**Table: volume per atom and density of crystals of space group R-3m that contain phosphorus**

We look at 19 crystals of space group R-3m that contain phosphorus. Their volume per atom and density were calculated with PET-OMAD-S. The code was UPET. The mean atomic mass is not a calculated result. It follows from the formula.

```
crystal    volume per atom (Å³)  mean atomic mass (u)  density (g/cm³)
SnP3                      20.26                  52.9            4.336
YZnPO                     16.00                  50.3            5.221
GaP                       20.11                  50.3            4.157
As3P                      19.65                  63.9            5.403
AlInP2                    18.06                  50.9            4.684
Na4HgP2                   25.91                  50.6            3.245
Zn6As3P                   19.37                  64.8            5.555
B6P                        8.67                  13.7            2.622
Sr3P2O8                   12.64                  34.8            4.577
Al2PCl                    18.80                  30.1            2.658
Y2PN                      17.83                  55.7            5.188
K4CdP2                    35.02                  47.2            2.241
TaNb4P5                   16.04                  70.7            7.323
Pb6As3P                   32.39                 149.9            7.684
Hf2PC                     14.71                 100.0           11.287
SrP2C                     29.76                  40.4            2.254
SrCa2P2O8                 11.69                  27.5            3.910
Ta2Nb3P5                  15.99                  79.5            8.264
Mg6AsP3                   21.80                  31.4            2.389
```

Mean atomic mass and density tend to go together. Where the mean atomic mass is higher, the density is usually higher too. The tendency does not hold for K4CdP2 and SrCa2P2O8. The mean atomic mass is 47.2 u for K4CdP2 and 27.5 u for SrCa2P2O8. The density is 2.241 g/cm³ for K4CdP2 and 3.910 g/cm³ for SrCa2P2O8, so lower for K4CdP2. Why is K4CdP2 less dense than SrCa2P2O8? Its atoms are heavier, but they take up more room: 35.02 Å³ per atom, against 11.69 Å³. Density is mean atomic mass divided by volume per atom. The larger volume more than makes up for the higher mass. A further exception is Na4HgP2 compared with Sr3P2O8. Na4HgP2 has a higher mean atomic mass (50.6 u vs. 34.8 u), but its density is lower (3.245 g/cm³ vs. 4.577 g/cm³). Compare Na4HgP2 and Sr3P2O8. The atoms of Na4HgP2 are heavier, but each takes up 25.91 Å³, while in Sr3P2O8 each takes up 12.64 Å³. Density equals mean atomic mass over volume per atom. So the larger volume makes Na4HgP2 the less dense crystal. The highest density in the table belongs to Hf2PC. The lowest belongs to K4CdP2.